In this section we look at 9 crystals that contain cadmium, whose bulk modulus and longitudinal speed of sound were calculated with rev-vdW-DF2 in CP2K and are given in the table below. We should add that the mean atomic mass does not come from the calculations, since it is fixed by the chemical formula alone.

| crystal | structure | bulk modulus (GPa) | longitudinal speed of sound (km/s) | mean atomic mass (u) |
|---|---|---|---|---|
| CdS | rock salt | 73.5 | 4.6 | 72 |
| CdPbS2 | C2/m | 60.0 | 3.8 | 96 |
| YCd3 | Fm-3m | 59.5 | 3.4 | 107 |
| Cd2TeS | P4/mmm | 59.1 | 3.9 | 96 |
| Cd2TeSe | P4/mmm | 55.5 | 3.6 | 108 |
| CdHgS2 | P3m1 | 54.5 | 3.5 | 94 |
| Cd2SeS | P-4m2 | 51.4 | 3.7 | 84 |
| CsCdBr3 | cubic perovskite | 28.3 | 3.2 | 97 |
| CsRbCd2Br6 | Fm-3m | 28.2 | 3.2 | 92 |

We can see a general tendency here: where the bulk modulus is higher, the longitudinal speed of sound is mostly higher as well. YCd3 is one case that doesn't fit. Its bulk modulus of 59.5 GPa is higher than the 51.4 GPa of Cd2SeS. Its longitudinal speed of sound of 3.4 km/s is lower than the 3.7 km/s of Cd2SeS. Of the crystals in the table, CdS has the highest bulk modulus, 73.5 GPa, and CsRbCd2Br6 the lowest, 28.2 GPa. If we separate out the 5 crystals that contain sulfur, their mean bulk modulus comes to 59.7 GPa, compared with 42.9 GPa for the others.